**Outward shift of the neighbours and maximum atomic spin moment in nitrogen vacancies, computed values**

We ran PBEsol calculations in VASP 6.6.1 for 6 nitrogen vacancies. The table shows the resulting outward shift of the neighbours and maximum atomic spin moment.

```
crystal   crystal structure                                               defect  mean outward shift of neighbours (Å)  max. spin moment of an atom (μB)
Si3N4                P6_3/m            N vacancy (site 2 of 2), cell of 27 atoms                                -0.092                              0.10
ScAlN2                 P3m1  N vacancy (next to 1 Al and 3 Sc), cell of 35 atoms                                -0.066                              0.12
SiGeN2O                  Cm  N vacancy (next to 2 Ge and 1 Si), cell of 29 atoms                                -0.109                              0.18
Ge2SiN4                  Cc            N vacancy (site 3 of 4), cell of 27 atoms                                -0.085                              0.22
Hf3Ge3N8                 R3  N vacancy (next to 1 Ge and 2 Hf), cell of 27 atoms                                -0.162                              0.25
V3Ga3N8                  Pm            N vacancy (site 5 of 8), cell of 27 atoms                                -0.128                              0.36
```

As a rule, a larger outward shift of the neighbours comes with a smaller maximum atomic spin moment. There may be exceptions. Not all crystals follow it. The N vacancy in ScAlN2 has a larger outward shift of the neighbours than the N vacancy in Si3N4, -0.066 Å versus -0.092 Å. Its maximum atomic spin moment, however, is larger: 0.12 μB versus 0.10 μB.